**Calculated formation energy and net spin moment per atom for crystals of three elements**

Each row is one of 6 crystals of three elements. The columns hold the formation energy and net spin moment per atom. We calculated them in VASP 6.6.1 with PBE+U.

\begin{tabular}{lrr}
\hline
crystal & formation energy (eV/atom) & net moment per atom (μB) \\
\hline
EuAl2S4 (Cccm) & -1.73 & 1.00 \\
Mn2Ni2O7 (Fd-3m) & -1.24 & 0.73 \\
V2InO5 (Pmmn) & -2.18 & 0.38 \\
RbCo2F6 (Imma) & -2.50 & 0.11 \\
V2In2O7 (Fd-3m) & -2.19 & 0.09 \\
SrVF7 (P2\_1/m) & -3.25 & 0.00 \\
\hline
\end{tabular}

EuAl2S4 has the largest net spin moment per atom in the table, at 1.00 μB. SrVF7 has the smallest net spin moment per atom, at 0.00 μB. In most cases a higher formation energy goes with a larger net spin moment per atom.

Take Mn2Ni2O7 and EuAl2S4. The formation energy of Mn2Ni2O7 is higher, -1.24 eV/atom against -1.73 eV/atom. But its net spin moment per atom is smaller, 0.73 μB against 1.00 μB. The 3 crystals that contain vanadium have a mean net spin moment per atom of 0.16 μB. For the others the mean is 0.61 μB.